**Table of phosphorus-doped crystals with change in volume per atom and substitution energy**

For 11 phosphorus-doped crystals I calculated the change in volume per atom and substitution energy with MACE-MPA-0+D3(BJ), using MACE 0.3.16, and collected the results in the table below.

```
crystal,crystal structure,defect,change in volume (%),substitution energy (eV)
La2O3,P-3m1,"P-doped, cell of 30 atoms",5.001,6.6
RbLaTiO4,I4mm,"P-doped, cell of 35 atoms",1.008,6.0
HfSnO4,P-3m1,"P-doped, cell of 24 atoms",5.356,4.7
Si5SnC6,P3m1,"P-doped, cell of 48 atoms",2.044,1.7
GaInN2,P3m1,"P-doped, cell of 36 atoms",2.951,1.6
Mo4TeSe5S2,P3m1,"P-doped, cell of 36 atoms",-0.115,1.6
In2SeS,R3m,"P-doped, cell of 32 atoms",-0.331,1.6
SbSeI,Pnma,"P-doped, cell of 24 atoms",-1.137,1.3
InTe,P6_3/mmc,"P-doped, cell of 32 atoms",-1.006,1.0
GaInTe2,P-6m2,"P-doped, cell of 32 atoms",-1.111,0.7
Mo2TeSe2S,P3m1,"P-doped, cell of 24 atoms",-2.351,0.0
```

- If you sort by substitution energy, P-doped La2O3 comes out on top with 6.6 eV and P-doped Mo2TeSe2S at the bottom with 0.0 eV.
- Looking down the columns, crystals with a larger change in volume per atom usually also show a higher substitution energy.
- For P-doped GaInN2 and P-doped RbLaTiO4, the change in volume per atom is 2.951 % and 1.008 %, and the substitution energy is 1.6 eV and 6.0 eV. Here the crystal with the larger change in volume per atom has the lower substitution energy, against the tendency.
- Splitting the table helps here: 3 crystals contain oxygen, with a mean substitution energy of 5.8 eV, while the others average 1.2 eV.

All defects here are neutral. Their energies refer to atoms exchanged with the pure elements.